We calculate the band gap and ionisation energy of 9 films that contain bromine with HSE06@PBE, using GPAW, and collect the results in the table below. We take the structures from an earlier relaxation with PBE.

| crystal | crystal structure | film | band gap (eV) | ionisation energy (eV) |
|---|---|---|---|---|
| Cs2PtBr4F2(110) | – | 8 Å, F at the surface | 2.935 | 6.833 |
| WSBr(001) | F-43m | 10.1 Å | 1.488 | 4.874 |
| Li3AgBrCl3(100) | I4mm | 7.8 Å | 4.286 | 7.089 |
| CsPbBr3(100) | I4/mcm | 8.3 Å | 3.378 | 6.637 |
| CsKBr2(11-20) | R-3m | 7.4 Å | 4.622 | 6.109 |
| K3BrCl2(11-20) | P-6m2 | 4.5 Å | 5.704 | 7.292 |
| K2BrCl(110) | P4/mmm | 6.6 Å | 5.740 | 7.054 |
| Li5I3Br2(110) | – | 11 Å, Br at the surface | 4.108 | 5.908 |
| Si4Br(111) | – | 13 Å, H-capped, Br at the surface | 1.503 | 5.741 |

The band gap ranges from 1.488 eV for WSBr(001) to 5.740 eV for K2BrCl(110). The table shows a tendency for ionisation energy and band gap to rise together. The tendency does not hold for Cs2PtBr4F2(110) and CsKBr2(11-20). With 6.833 eV against 6.109 eV, Cs2PtBr4F2(110) has the higher ionisation energy, yet its band gap (2.935 eV) is smaller than that of CsKBr2(11-20) (4.622 eV).